The table lists shear modulus and entropy at 298 K for 15 crystals of space group I-4m2 that contain arsenic. All values were calculated with PET-OMAD-S in UPET 0.3.1.

```
crystal	shear modulus (GPa)	entropy at 298 K (J/(K·mol of atoms))
AlB2AsP2	73	16.59
Y2AsPO8	59	17.73
Al2GaAsN2	54	19.36
Al3As2N	46	23.16
Al2GaAsP2	41	25.72
AlGa2AsP2	42	27.33
Al2InAsP2	34	27.61
Ga2BSbAs2	39	30.38
AlGa2As3	37	32.00
In3AsP2	29	34.51
In3As2N	29	34.58
Ga3SbAs2	34	35.48
In3As2P	27	36.96
Ga3Sb2As	30	37.26
Ga2InSbAs2	28	37.67
```

The highest entropy at 298 K in the table belongs to Ga2InSbAs2. The lowest belongs to AlB2AsP2. Shear modulus and entropy at 298 K tend to move in opposite directions. Where the shear modulus is higher, the entropy at 298 K is usually lower. Ga3SbAs2 and In3AsP2 are one exception. The shear modulus of Ga3SbAs2 is higher (34 GPa against 29 GPa). But its entropy at 298 K is higher (35.48 J/(K·mol of atoms) against 34.51 J/(K·mol of atoms)).